We compute the mean nearest-neighbour distance and transverse speed of sound of 10 crystals that contain phosphorus with LDA, using GPAW, and collect the results in the table.

| crystal | structure | mean nearest-neighbour distance (Å) | transverse speed of sound (km/s) |
|---|---|---|---|
| Zr4PN3 | Pm-3m | 2.36 | 4.47 |
| AlGaAsP | I2_12_12_1 | 2.38 | 3.41 |
| BP | zinc blende | 1.95 | 7.43 |
| Y4P3S | Pm-3m | 2.76 | 3.79 |
| Al3AsP2 | P3m1 | 2.37 | 3.95 |
| LaSc3P4 | Pm-3m | 2.71 | 3.75 |
| GaInP2 | P-4m2 | 2.41 | 3.02 |
| BaSr3Li4P4 | C2/m | 2.72 | 3.31 |
| GaInP2 | P3m1 | 2.40 | 2.99 |
| B2PN | R3m | 1.67 | 7.82 |

Where the mean nearest-neighbour distance is larger, the transverse speed of sound is usually lower. Y4P3S and GaInP2 (P3m1) run against this tendency: Y4P3S has the larger mean nearest-neighbour distance of the two (2.76 Å against 2.40 Å), yet its transverse speed of sound, 3.79 km/s, is higher than that of GaInP2 (P3m1), 2.99 km/s. At 2.76 Å, the mean nearest-neighbour distance of Y4P3S exceeds that of every other crystal here, and at 1.67 Å, the mean nearest-neighbour distance of B2PN falls below all the rest.